Results for crystals that contain tantalum: longitudinal speed of sound, Poisson's ratio, shear modulus and maximum zone-centre phonon frequency without LO shift

The following table holds the longitudinal speed of sound, Poisson's ratio, shear modulus and maximum zone-centre phonon frequency without LO shift of 7 crystals that contain tantalum. All values come from calculations with MACE-MPA-0 in MACE.

| crystal | structure | longitudinal speed of sound (km/s) | Poisson's ratio | shear modulus (GPa) | max. phonon at Γ, no LO shift (cm⁻¹) |
|---|---|---|---|---|---|
| TaIrWMo | F-43m | 4.428 | 0.430 | 41 | 186 |
| Hf3Ta2Al3 | P6_3/mcm | 4.442 | 0.318 | 57 | 295 |
| Ta3CrC2 | P6_3/mmc | 5.253 | 0.316 | 98 | 633 |
| BaSrTa2O6 | Amm2 | 4.850 | 0.307 | 54 | 507 |
| TaSeN | P2_1/c | 4.487 | 0.288 | 61 | 663 |
| Ta6WC7 | C2/m | 6.716 | 0.280 | 200 | 610 |
| TaNb2VC4 | R3m | 7.980 | 0.256 | 187 | 681 |

The table shows a tendency for the Poisson's ratio to decrease as the maximum zone-centre phonon frequency without LO shift increases. Ta3CrC2 departs from this tendency. Its maximum zone-centre phonon frequency without LO shift is higher than that of BaSrTa2O6 (633 cm⁻¹ against 507 cm⁻¹), but its Poisson's ratio is higher (0.316 against 0.307). The mean maximum zone-centre phonon frequency without LO shift is 641 cm⁻¹ among the 3 crystals that contain carbon and 413 cm⁻¹ among the others.